# Volume per atom and minimum optical phonon frequency for crystals that contain antimony

Calculated values of volume per atom and minimum optical phonon frequency are reported here for 20 crystals that contain antimony. They were obtained with GPAW at the PBE level.

```
crystal      structure  volume per atom (Å³)  min. optical phonon at Γ (cm⁻¹)
Fe3Sb       Cu3Au type                14.162                              117
GaBSbAs            R3m                21.097                               71
InBSbAs           P3m1                23.519                               44
Al4SbAsP2           Cm                23.656                               67
Al4SbAs2P           Pm                24.339                               70
LiSbSe2             Cm                24.420                               35
Al3SbAsP          P3m1                24.667                               55
Na3Li3Sb2         P3m1                24.858                               42
AlSbP2           P-4m2                25.314                               72
AuSbTeSe          P3m1                26.291                               30
Ga2SbAs           P3m1                26.944                               45
AlInSbP            R3m                27.879                               52
AlInSbAs           R3m                29.639                               46
AlInSbAs          P3m1                29.655                               43
GaIn2Sb2As        P3m1                31.802                               32
KNa2SbCl6         P4/m                31.972                             -117
InAuSb2           P3m1                32.637                               27
ScAlSb2            R3m                32.944                               32
GaIn2Sb3         I-4m2                33.989                               39
CdSb2           Pna2_1                36.750                               30
```

The values of minimum optical phonon frequency span the interval between -117 cm⁻¹, for KNa2SbCl6, and 117 cm⁻¹, for Fe3Sb. As a rule, though not in every case, the minimum optical phonon frequency is lower for crystals whose volume per atom is larger. The trend does not hold for AlSbP2 and InBSbAs. The volume per atom is larger for AlSbP2 (25.314 Å³) than for InBSbAs (23.519 Å³), but the minimum optical phonon frequency of AlSbP2, 72 cm⁻¹, is higher than the 44 cm⁻¹ of InBSbAs. A similar volume per atom does not imply a similar minimum optical phonon frequency: GaIn2Sb2As and KNa2SbCl6 have a volume per atom of 31.802 Å³ and 31.972 Å³ respectively, whereas their minimum optical phonon frequencies are 32 cm⁻¹ and -117 cm⁻¹. In the phonon frequencies tabulated below, a negative entry stands for an imaginary frequency. Such a mode means that the structure is unstable in this form.